For 8 crystals of space group P4/mmm, the transverse speed of sound and volume per atom below were calculated with PBEsol using the unnamed plane-wave code. Not all of these crystals need be makeable. Calculations of this kind do not decide that, and some exist only on paper.

```
crystal     transverse speed of sound (km/s)  volume per atom (Å³)
Ga2Ru                                  3.008                  16.6
MgZn2Cu                                2.329                  14.6
Co2AgMo                                2.780                  12.8
Ba6SiGeO2                              2.256                  29.7
ZrAg                                   2.047                  18.9
Cs2AuPCl6                              1.810                  26.5
RhRu                                   3.987                  13.4
Ge2SnPbSe4                             2.373                  24.7
```

RhRu has the highest transverse speed of sound in the table (3.987 km/s), Cs2AuPCl6 the lowest transverse speed of sound (1.810 km/s). Volume per atom and transverse speed of sound tend to run opposite ways: a larger volume per atom mostly means a lower transverse speed of sound. Ga2Ru is an exception: its volume per atom is larger than that of MgZn2Cu (16.6 Å³ against 14.6 Å³), yet its transverse speed of sound is higher (3.008 km/s against 2.329 km/s).